## Computed values of elastic constant C33 and elastic constant C12 for crystals of two elements

Calculations with CHGNet 0.3.0 in the chgnet package give the elastic constant C33 and elastic constant C12 listed below for 18 crystals of two elements.

| crystal | C33 (GPa) | C12 (GPa) |
|---|---|---|
| NbN (WC type) | 668.16 | 321.6 |
| W3Mo (P4/mmm) | 365.33 | 262.8 |
| TaN (WC type) | 641.13 | 243.5 |
| WN (wurtzite) | 461.35 | 231.1 |
| PtRu2 (CdI2 type) | 383.63 | 218.7 |
| HfO2 (rutile) | 381.25 | 188.8 |
| Lu2O3 (P-3m1) | 175.42 | 173.6 |
| GeO2 (rutile) | 444.45 | 159.0 |
| WP (WC type) | 358.68 | 153.9 |
| WC (WC type) | 517.64 | 153.0 |
| NbP (I4_1md) | 189.49 | 134.9 |
| Gd2O3 (R-3c) | 133.47 | 115.5 |
| Lu2O3 (R-3) | 149.79 | 108.8 |
| ZrAu2 (I4/mmm) | 197.55 | 101.2 |
| CaNi5 (P6/mmm) | 255.99 | 87.8 |
| CaPd5 (P6/mmm) | 170.46 | 80.3 |
| NiSn (CsCl type) | 73.94 | 74.2 |
| GeO2 (P4_12_12) | 30.35 | 5.3 |

The table shows a tendency for the elastic constant C33 to be higher in crystals whose elastic constant C12 is higher. One exception concerns W3Mo and WC. The elastic constant C12 is higher for W3Mo (262.8 GPa) than for WC (153.0 GPa), while the elastic constant C33 of W3Mo, at 365.33 GPa, is lower than that of WC, at 517.64 GPa. The 3 crystals that contain nitrogen have a mean elastic constant C33 of 590.21 GPa, while the others have a mean of 255.16 GPa.